**Results for crystals with the fluorite structure: lattice parameter a and formation energy**

The lattice parameter a and formation energy given here for 15 crystals with the fluorite structure were obtained by calculation, with MACE-MPA-0 as the method and MACE as the code. The mean atomic mass is not a calculated result. It follows directly from the chemical formula.

| crystal | mean atomic mass (u) | a (Å) | formation energy (eV/atom) |
|---|---|---|---|
| IrMo2 | 128.0 | 5.9844 | 0.5437 |
| NiCu2 | 61.9 | 5.5281 | 0.4597 |
| HfSi2 | 78.2 | 6.2407 | 0.2334 |
| NiPt2 | 149.6 | 5.7721 | 0.2168 |
| HgSn2 | 146.0 | 7.0991 | 0.1378 |
| AuBi2 | 205.0 | 7.0608 | −0.0311 |
| PdO2 | 46.1 | 5.0182 | −0.1842 |
| RuSi2 | 52.4 | 5.6807 | −0.2638 |
| HfSe2 | 112.1 | 6.5555 | −0.9714 |
| ZrSe2 | 83.1 | 6.5881 | −1.0490 |
| BiO2 | 80.3 | 5.5503 | −1.0826 |
| ZrS2 | 51.8 | 6.2638 | −1.2835 |
| BaO2 | 56.4 | 6.2110 | −1.4036 |
| SnO2 | 50.2 | 5.0969 | −1.6081 |
| ZrO2 | 41.1 | 5.1581 | −3.4540 |

The largest lattice parameter a in this set belongs to HgSn2 (7.0991 Å), and the smallest lattice parameter a belongs to PdO2 (5.0182 Å). Comparing the columns shows that a larger lattice parameter a mostly accompanies a higher mean atomic mass, even if the pattern has exceptions. One exception is BiO2 compared with ZrS2. Although the mean atomic mass of BiO2 is higher, at 80.3 u against 51.8 u, its lattice parameter a of 5.5503 Å is smaller than the 6.2638 Å of ZrS2. The comparison of NiPt2 with ZrSe2 gives another exception. Although the mean atomic mass of NiPt2 is higher at 149.6 u, against 83.1 u for ZrSe2, its lattice parameter a of 5.7721 Å is smaller than the 6.5881 Å found for ZrSe2. A mean lattice parameter a of 5.4069 Å is found for the 5 crystals that contain oxygen, and one of 6.2773 Å for the remaining crystals.